Mean nearest-neighbour distance and density of states near the Fermi level of crystals of two elements

The mean nearest-neighbour distance and density of states near the Fermi level of 14 crystals of two elements are given below. Each value is a calculated result. The calculations used MS2 in VASP 6.6.1.

```
crystal,mean nearest-neighbour distance (Å),DOS within 0.2 eV of the Fermi level (states/eV per atom)
BP (rock salt),2.138,0.36
Cd2Pt (antifluorite),2.748,0.31
CaCd2 (I4/mmm),3.093,0.40
TiSi (CsCl type),2.682,1.41
TiSi2 (Fddd),2.525,0.35
MoC (WC type),2.191,0.20
BePd (CsCl type),2.424,0.39
Ca2N (R-3m),2.436,0.30
AlRe2 (I4/mmm),2.621,0.44
NbGe2 (I4/mmm),2.750,0.30
LaH2 (fluorite),2.439,0.30
TaO (rock salt),2.228,0.63
CrIr3 (Cu3Au type),2.671,0.66
Mg3Sn (Cu3Au type),3.149,0.39
```

- The largest mean nearest-neighbour distance belongs to Mg3Sn, with 3.149 Å. The smallest belongs to BP, with 2.138 Å.
- The mean nearest-neighbour distance and the density of states near the Fermi level seem unrelated in this set.
- The mean nearest-neighbour distance hardly differs between TiSi and CrIr3. It is 2.682 Å and 2.671 Å. The density of states near the Fermi level is clearly different, at 1.41 states/eV per atom and 0.66 states/eV per atom.